## Crystals of two elements: volume per atom and density

Calculations with optB88-vdW in CP2K 2026.2 gave the volume per atom and density listed here for 13 crystals of two elements.

| crystal | volume per atom (Å³) | density (g/cm³) |
|---|---|---|
| SrF2 (fluorite) | 16.5 | 4.22 |
| CeO2 (fluorite) | 13.9 | 6.85 |
| AuSi4 (Ccce) | 16.9 | 6.07 |
| W2O5 (Cmmm) | 12.9 | 8.22 |
| TiZn (CsCl type) | 15.6 | 6.04 |
| SnO2 (I4_1/amd) | 14.4 | 5.79 |
| ZrS2 (CdI2 type) | 22.8 | 3.78 |
| TiO2 (Pbcn) | 10.4 | 4.26 |
| WSe2 (Pmn2_1) | 21.9 | 8.63 |
| KBa (CsCl type) | 65.1 | 2.25 |
| AlAu (P4/nmm) | 17.4 | 10.68 |
| SiPb3 (R3m) | 38.1 | 7.08 |
| Na2Pt (P6_3/mmc) | 21.0 | 6.36 |

AlAu has the highest density, 10.68 g/cm³, while KBa has the lowest, 2.25 g/cm³. No clear connection between the density and the volume per atom appears in these data. The density follows from two quantities: mean atomic mass and volume per atom. Their ratio, in u per Å³, is converted to g/cm³ by the factor 1.6605.